# Lattice parameter c, Young's modulus, basal-plane phonon-limited electron mobility at 300 K and Poisson's ratio: calculated values for crystals with the wurtzite structure

For 11 crystals with the wurtzite structure, the lattice parameter c, Young's modulus, basal-plane phonon-limited electron mobility at 300 K and Poisson's ratio were calculated with PBEsol in Quantum ESPRESSO 7.5. The results are listed in the table below. Mobilities combine HSE06 bands (VASP) with GGA electron–phonon couplings (Quantum ESPRESSO).

```
crystal   c (Å)  Young's modulus (GPa)  basal-plane phonon-limited electron mobility at 300 K (cm²/(V s))  Poisson's ratio
CdTe     7.5310                   36.9                                                            1261.57           0.3541
AlSb     7.1430                   72.5                                                             505.94           0.2750
CdSe     7.0302                   40.7                                                             720.47           0.3695
MgSe     6.7769                   39.4                                                             293.20           0.3621
CdS      6.7218                   47.2                                                             395.45           0.3716
MgS      6.4206                   48.3                                                             205.39           0.3606
GaN      5.1844                  270.7                                                            1670.33           0.2662
SiC      5.0480                  432.9                                                            1303.25           0.1738
MgO      5.0249                  109.5                                                             126.66           0.3374
AlN      4.9886                  299.0                                                             917.19           0.2507
BN       4.2053                  873.2                                                            2262.98           0.1224
```

CdS has the highest Poisson's ratio in the table (0.3716). The lowest Poisson's ratio is found for BN (0.1224). Sorted by Poisson's ratio, the crystals fall roughly into the reverse order by Young's modulus. A higher Poisson's ratio usually comes with a lower Young's modulus. CdS and CdTe run against this tendency. Although the Poisson's ratio of CdS is higher, 0.3716 as against 0.3541, its Young's modulus (47.2 GPa) is higher than that of CdTe (36.9 GPa). In the series BN 0.1224, AlN 0.2507, GaN 0.2662, one element is replaced at each step by the next element down its group, and the Poisson's ratio increases every time.